### Computed defect formation energy and maximum gap near the Fermi level across oxygen vacancies

The table lists the defect formation energy and maximum gap near the Fermi level of 12 oxygen vacancies, calculated with PBEsol in Quantum ESPRESSO.

```
crystal     crystal structure                                               defect  defect formation energy (eV)  max. gap near the Fermi level (eV)
MoO3                   P2_1/c            O vacancy (site 2 of 6), cell of 31 atoms                           0.8                                 1.2
Zn4CdO5                   R3m            O vacancy (site 4 of 5), cell of 29 atoms                           3.9                                 0.6
WMoO6                    P4mm   O vacancy (next to 1 Mo and 1 W), cell of 31 atoms                           2.9                                 0.9
Li2Si2O5                 Ccc2            O vacancy (3-fold site), cell of 35 atoms                           5.7                                 4.9
AlGaIn2O6                  Cm  O vacancy (next to 2 Al and 1 In), cell of 29 atoms                           3.6                                 1.3
ZnGaTlO4                  R3m           O vacancy (next to 1 Zn), cell of 27 atoms                           2.4                                 1.2
MnCr2O4                I4_1md            O vacancy (site 2 of 2), cell of 27 atoms                           4.7                                 0.7
CsAlMo2O8               P-3m1            O vacancy (4-fold site), cell of 35 atoms                           4.8                                 2.6
Al2Ga2SiO8               C2/m  O vacancy (next to 1 Ga and 2 Si), cell of 25 atoms                           4.8                                 2.7
K2TaNbO6                 Amm2            O vacancy (site 4 of 5), cell of 29 atoms                           5.4                                 2.1
ZrHfTi2O8                  P2            O vacancy (site 2 of 4), cell of 23 atoms                           5.9                                 2.7
Zr2HfTiO8                Cmmm  O vacancy (next to 1 Ti and 2 Zr), cell of 23 atoms                           6.6                                 2.6
```

The largest maximum gap near the Fermi level in the table belongs to the O vacancy in Li2Si2O5, at 4.9 eV, and the smallest to the O vacancy in Zn4CdO5, at 0.6 eV. Where the maximum gap near the Fermi level is larger, the defect formation energy is usually higher too. Compare the O vacancy in MoO3 with the O vacancy in Zn4CdO5: the maximum gap near the Fermi level is 1.2 eV against 0.6 eV, while the defect formation energy is 0.8 eV against 3.9 eV, so the O vacancy in MoO3 has the lower defect formation energy despite the larger maximum gap near the Fermi level.

The defects are neutral. Their energies refer to atoms exchanged with the pure elements.